# The densities of states near the Fermi level of crystals that contain silicon

The following table lists 12 crystals that contain silicon together with their densities of states near the Fermi level, values that were obtained from r2SCAN+D3(BJ) calculations carried out in GPAW. The geometries were not relaxed anew here, but taken from an earlier relaxation with r2SCAN. It should be kept in mind that the mean atomic mass is determined by the formula and is not an outcome of the calculations.

```json
[
  {"crystal": "SiC", "structure": "rock salt", "DOS within 0.2 eV of the Fermi level (states/eV per atom)": 0.102, "mean atomic mass (u)": 20},
  {"crystal": "SiC", "structure": "WC type", "DOS within 0.2 eV of the Fermi level (states/eV per atom)": 0.259, "mean atomic mass (u)": 20},
  {"crystal": "SiC", "structure": "NiAs type", "DOS within 0.2 eV of the Fermi level (states/eV per atom)": 0.077, "mean atomic mass (u)": 20},
  {"crystal": "Si3C", "structure": "P-4m2", "DOS within 0.2 eV of the Fermi level (states/eV per atom)": 0.083, "mean atomic mass (u)": 24},
  {"crystal": "SiGe2C", "structure": "P-4m2", "DOS within 0.2 eV of the Fermi level (states/eV per atom)": 0.041, "mean atomic mass (u)": 46},
  {"crystal": "NaSr2SiCl", "structure": "P4mm", "DOS within 0.2 eV of the Fermi level (states/eV per atom)": 0.228, "mean atomic mass (u)": 52},
  {"crystal": "NaSr2SiBr", "structure": "P4mm", "DOS within 0.2 eV of the Fermi level (states/eV per atom)": 0.126, "mean atomic mass (u)": 61},
  {"crystal": "SiSe2", "structure": "Fd-3m", "DOS within 0.2 eV of the Fermi level (states/eV per atom)": 0.813, "mean atomic mass (u)": 62},
  {"crystal": "LaCu2Si2", "structure": "I4/mmm", "DOS within 0.2 eV of the Fermi level (states/eV per atom)": 0.270, "mean atomic mass (u)": 64},
  {"crystal": "BaSi2", "structure": "CdI2 type", "DOS within 0.2 eV of the Fermi level (states/eV per atom)": 0.285, "mean atomic mass (u)": 64},
  {"crystal": "Si2GeSn5", "structure": "Cm", "DOS within 0.2 eV of the Fermi level (states/eV per atom)": 0.012, "mean atomic mass (u)": 90},
  {"crystal": "Si2GePb5", "structure": "Cm", "DOS within 0.2 eV of the Fermi level (states/eV per atom)": 0.158, "mean atomic mass (u)": 146}
]
```

In this table, the mean atomic mass and the density of states near the Fermi level do not appear to be related in any clear way. NaSr2SiBr and SiSe2 share almost the same mean atomic mass (61 u as against 62 u), and yet the density of states near the Fermi level of NaSr2SiBr, 0.126 states/eV per atom, stands clearly apart from the 0.813 states/eV per atom of SiSe2.